Calculated electron affinity, ionisation energy and band gap for films with (11-20) faces

This table covers 10 films with (11-20) faces. Listed are electron affinity, ionisation energy and band gap, calculated at the PBE+D4 level with CP2K. Structural relaxation was done separately, with PBEsol, before these runs.

```
crystal	crystal structure	film	electron affinity (eV)	ionisation energy (eV)	band gap (eV)
LiAgF2(11-20)	P6_3/mmc	5.9 Å	4.4	6.3	1.969
CdZnS2(11-20)	P3m1	3.9 Å	3.5	6.3	2.756
Zn2SeS(11-20)	P3m1	7.8 Å	3.5	6.0	2.475
AlBiO3(11-20)	R3c	8.0 Å	3.6	5.7	2.131
InAlN2(11-20)	P3m1	8.3 Å	4.2	5.3	1.064
GaAs(11-20)	wurtzite	6.0 Å	4.3	5.2	0.868
GaInSb2(11-20)	R3m	4.5 Å	3.7	4.7	1.041
BaCa2S3(11-20)	P-3m1	4.1 Å	1.8	4.7	2.877
Ga2InSb2As(11-20)	P3m1	8.6 Å	3.8	4.6	0.752
CsRbH2(11-20)	R-3m	8.6 Å	0.8	3.0	2.214
```

The table shows a tendency for band gap to be smaller where electron affinity is larger. Compare LiAgF2(11-20) and Ga2InSb2As(11-20): LiAgF2(11-20) has the larger electron affinity (4.4 eV, 3.8 eV), yet its band gap of 1.969 eV is larger than that of Ga2InSb2As(11-20), 0.752 eV. Another exception: CdZnS2(11-20) has a larger electron affinity than CsRbH2(11-20) (3.5 eV versus 0.8 eV), while its band gap is larger (2.756 eV versus 2.214 eV). Of all entries, BaCa2S3(11-20) shows the largest band gap and Ga2InSb2As(11-20) the smallest: 2.877 eV against 0.752 eV. Averaged over the 3 crystals that contain gallium, band gap is 0.887 eV. Over the other crystals it is 2.212 eV.